Crystals that contain palladium: degree of spin polarisation near the Fermi level, density of states near the Fermi level and maximum atomic spin moment

Calculated degree of spin polarisation near the Fermi level, density of states near the Fermi level and maximum atomic spin moment are given for 10 crystals that contain palladium, using r2SCAN as implemented in VASP 6.6.1. All structures had previously been relaxed at the PBEsol level.

```
crystal     structure  degree of spin polarisation (%)  DOS within 0.2 eV of the Fermi level (states/eV per atom)  max. spin moment of an atom (μB)
CoNi2Pd          P3m1                               77                                                       1.23                               2.0
Co7Pd            Fmmm                               72                                                       0.85                               1.9
FeCo2Pd        P2_1/m                               69                                                       0.82                               3.0
FeCoPd           P3m1                               73                                                       0.95                               3.0
Mn2NiPdSb2        R3m                               43                                                       0.29                               4.0
CeHgPd          P-62m                               42                                                       1.30                               0.9
CoPd             Pmmn                               73                                                       0.90                               2.1
Fe2Ni5Pd         Pmmm                               52                                                       0.63                               3.2
Ni2CuAgPd2       Amm2                               66                                                       0.82                               0.8
MnCoNiPd         Pmmm                               49                                                       0.54                               3.7
```

A larger maximum atomic spin moment mostly goes with a lower density of states near the Fermi level, though not in every case. An exception is FeCoPd, whose maximum atomic spin moment of 3.0 μB exceeds that of Ni2CuAgPd2 (0.8 μB), yet whose density of states near the Fermi level (0.95 states/eV per atom) is higher than that of Ni2CuAgPd2 (0.82 states/eV per atom).